## Notes on band gaps of crystals that contain potassium

This table holds the band gaps of 12 crystals that contain potassium, calculated with PBE0 in VASP. The geometries come from an earlier relaxation with PBEsol. The mean atomic mass column comes straight from the formula, not from the calculations.

\begin{tabular}{lrrr}
\hline
crystal & structure & band gap (eV) & mean atomic mass (u) \\
\hline
K2O & antifluorite & 3.90 & 31 \\
K2TiCl6 & Fm-3m & 4.15 & 38 \\
K3TeH & Pm-3m & 4.64 & 49 \\
RbK3Na4Se4 & P-43m & 3.64 & 51 \\
KScHf2O6 & P4/mmm & 4.03 & 54 \\
K2Na3CuSb2 & R3m & 1.99 & 57 \\
K4I2BrCl & I4/mmm & 5.43 & 66 \\
K4I3Cl & Im-3m & 5.36 & 72 \\
KZnSb & P-6m2 & 1.99 & 75 \\
K4SnI6 & Pbam & 4.02 & 94 \\
K8SnPbI12 & P2/m & 4.02 & 98 \\
K4PbI6 & Pbam & 4.60 & 102 \\
\hline
\end{tabular}

There is no clear tendency linking band gap and mean atomic mass among these entries. For K3TeH I get a band gap of 4.64 eV and for K4PbI6 one of 4.60 eV, so nearly the same. Their mean atomic masses, 49 u and 102 u, are clearly apart. These calculations do not tell me whether all of these crystals can be made. Some of them exist only on paper.